The table lists the calculated minimum direct gaps of 9 crystals of space group P2/m that contain oxygen, obtained at the PBE0@PBE level with GPAW. All crystal structures had been relaxed beforehand using r2SCAN. The average atomic mass came from the formula alone, not from the calculations.

| crystal | mean atomic mass (u) | minimum direct gap (eV) |
|---|---|---|
| Mg2ZnCd3O6 | 45.60 | 2.80 |
| HfGe4SnO8 | 51.12 | 3.19 |
| SiSn3O8 | 42.68 | 4.01 |
| HfZn4SnO8 | 49.05 | 4.18 |
| HfSi3O8 | 32.56 | 4.46 |
| TaNbO5 | 50.55 | 4.53 |
| Zr3SiO8 | 35.81 | 5.37 |
| Si3SnO8 | 27.58 | 5.83 |
| Si3GeO8 | 23.74 | 6.82 |

Broadly, the crystals with the larger minimum direct gaps were those with the lower mean atomic masses. Not every pair followed this tendency. TaNbO5 had the larger minimum direct gap (4.53 eV against 4.01 eV for SiSn3O8), yet its mean atomic mass was higher: 50.55 u against 42.68 u. At one end of the range was Si3GeO8, with a minimum direct gap of 6.82 eV. At the other was Mg2ZnCd3O6, with 2.80 eV. The minimum direct gap hardly separated HfSi3O8 from TaNbO5 (4.46 eV against 4.53 eV). The mean atomic mass did, at 32.56 u against 50.55 u. Among the 5 crystals that contain silicon, the minimum direct gap averaged 5.30 eV, against 3.67 eV among the rest.